### Mean nearest-neighbour distance and density calculated for crystals of space group I4/mcm that contain tellurium

Using UPET 0.3.1 with PET-MAD-S 1.6, we computed the mean nearest-neighbour distance and density of 13 crystals of space group I4/mcm that contain tellurium. The results are listed in the table. The mean atomic mass followed from the formula and was therefore not one of the calculated results.

| crystal | mean nearest-neighbour distance (Å) | mean atomic mass (u) | density (g/cm³) |
|---|---|---|---|
| KAlTe2 | 2.857 | 80.3 | 4.1 |
| LiGaTe2 | 2.828 | 83.0 | 5.1 |
| NaGaTe2 | 2.844 | 87.0 | 5.0 |
| LiInTe2 | 2.982 | 94.2 | 5.3 |
| GaCuTe2 | 2.788 | 97.1 | 6.7 |
| AlInTe2 | 2.823 | 99.3 | 5.2 |
| GaAgTe2 | 2.808 | 108.2 | 6.8 |
| GaInTe2 | 2.837 | 109.9 | 5.9 |
| RbInTe2 | 3.060 | 113.9 | 5.1 |
| AlAuTe2 | 2.782 | 119.8 | 7.7 |
| InTe | 3.033 | 121.2 | 6.1 |
| GaHgTe2 | 2.831 | 131.4 | 7.6 |
| Tl4PbTe3 | 3.227 | 175.9 | 8.7 |

At the top end, the mean nearest-neighbour distance of Tl4PbTe3 was 3.227 Å. At the bottom end was AlAuTe2, with a mean nearest-neighbour distance of 2.782 Å. Sorting the crystals by mean nearest-neighbour distance did not bring them into any recognisable order of density.